**Crystals that contain lanthanum: maximum zone-centre phonon frequency without LO shift and minimum optical phonon frequency**

The table below lists maximum zone-centre phonon frequency without LO shift and minimum optical phonon frequency for 8 crystals that contain lanthanum. All values were calculated with PBE+D3(BJ) in CP2K.

```
crystal          max. phonon at Γ, no LO shift (cm⁻¹)  min. optical phonon at Γ (cm⁻¹)
LaAlSe3 (I-4m2)                                   338                             12.4
LaAlS3 (I-4m2)                                    416                             15.6
LaInTe3 (P3m1)                                    187                             19.1
LaAgO2 (R-3m)                                     567                             79.5
LaLuO3 (P3m1)                                     519                            100.7
LaCuO2 (R-3m)                                     636                            108.6
LaB2 (I4/mmm)                                    1091                            158.1
LaC2 (I4/mmm)                                    1673                            289.6
```

LaC2 has the highest maximum zone-centre phonon frequency without LO shift in the table, at 1673 cm⁻¹. LaInTe3 has the lowest, at 187 cm⁻¹. Crystals with a higher minimum optical phonon frequency mostly have a higher maximum zone-centre phonon frequency without LO shift as well. It is a tendency, not a strict rule. LaInTe3 is one case that doesn't fit. Its minimum optical phonon frequency of 19.1 cm⁻¹ is higher than the 12.4 cm⁻¹ of LaAlSe3. Its maximum zone-centre phonon frequency without LO shift of 187 cm⁻¹ is lower than the 338 cm⁻¹ of LaAlSe3.